### The calculated volume per atom, net spin moment per atom outside the frozen 4f shells and formation energy of a set of crystals that contain carbon

Using PBE in VASP, we calculated the volume per atom, net spin moment per atom outside the frozen 4f shells and formation energy of 7 crystals that contain carbon, and the results are collected in the table below. The mean atomic mass needs no calculation of this kind, as it follows from the formula alone. PBE usually gives volumes slightly larger than measured ones, and so densities that are slightly too low.

| crystal | volume per atom (Å³) | net moment per atom, without frozen 4f (μB) | formation energy (eV/atom) | mean atomic mass (u) |
|---|---|---|---|---|
| TbFe4C4 (P4_2/nmc) | 9.10 | 0.15 | 0.127 | 47.82 |
| Tm3Cr11C4 (Cmmm) | 12.42 | 0.06 | 0.063 | 62.60 |
| Dy2Ga3Fe14C2 (C2/m) | 12.73 | 1.22 | -0.150 | 63.81 |
| Ho2Fe17C (C2/m) | 12.94 | 1.86 | -0.043 | 64.56 |
| Ho3Co11C4 (P6/mmm) | 11.44 | 0.27 | -0.157 | 66.17 |
| DyMn3CoC (P6/mmm) | 12.89 | 1.20 | -0.066 | 66.38 |
| Dy2Lu2Ni2C5 (Pmm2) | 13.74 | 0.00 | -0.384 | 77.49 |

On the whole, crystals with a higher formation energy have a lower mean atomic mass, though the rule is not strict. One pair that breaks the pattern is Ho2Fe17C and Dy2Ga3Fe14C2. Although Ho2Fe17C has a higher formation energy (-0.043 eV/atom, compared with -0.150 eV/atom for Dy2Ga3Fe14C2), its mean atomic mass is higher (64.56 u, compared with 63.81 u).